# Crystals of space group P3m1 that contain selenium compared by elastic constant C12, lattice parameter a, isotopically pure lattice thermal conductivity at 300 K and elastic constant C44

The elastic constant C12, lattice parameter a, isotopically pure lattice thermal conductivity at 300 K and elastic constant C44 of 10 crystals of space group P3m1 that contain selenium were calculated with PBEsol in the unnamed plane-wave code and are gathered in the table that follows.

| crystal | C12 (GPa) | a (Å) | lattice thermal conductivity at 300 K, single isotopes (W/(m K)) | C44 (GPa) |
|---|---|---|---|---|
| Cd4Te2SeS | 39 | 4.4023 | 3.29 | 12.3 |
| MgCd5Te4Se2 | 36 | 4.4860 | 3.38 | 11.2 |
| Zn3CdSeS3 | 53 | 3.9076 | 10.99 | 23.0 |
| Hg4Te2SeS | 40 | 4.4271 | 0.54 | 11.5 |
| Cd5HgTe4Se2 | 37 | 4.4958 | 1.82 | 11.7 |
| MgZn3Se4 | 46 | 4.0270 | 11.74 | 18.4 |
| Zn3Hg3Se2S4 | 49 | 4.0207 | 1.80 | 18.3 |
| Hg6Te3Se2S | 40 | 4.4393 | 0.46 | 11.4 |
| Zn4Te2SeS | 42 | 4.0934 | 7.86 | 22.2 |
| Zn3CdTe2Se2 | 39 | 4.1902 | 4.26 | 17.3 |

The largest lattice parameter a in the set belongs to Cd5HgTe4Se2 (4.4958 Å), and the smallest belongs to Zn3CdSeS3 (3.9076 Å). There is a broad tendency for the elastic constant C12 to move opposite to the lattice parameter a, so that a larger lattice parameter a mostly comes with a lower elastic constant C12. Among the crystals that break the pattern are Hg4Te2SeS and Zn3CdTe2Se2, where a larger lattice parameter a for Hg4Te2SeS (4.4271 Å against 4.1902 Å) goes with a higher elastic constant C12 (40 GPa against 39 GPa). For Zn4Te2SeS 4.0934 Å, Cd4Te2SeS 4.4023 Å, Hg4Te2SeS 4.4271 Å, the lattice parameter a climbs at every step as the changing element moves further down its group.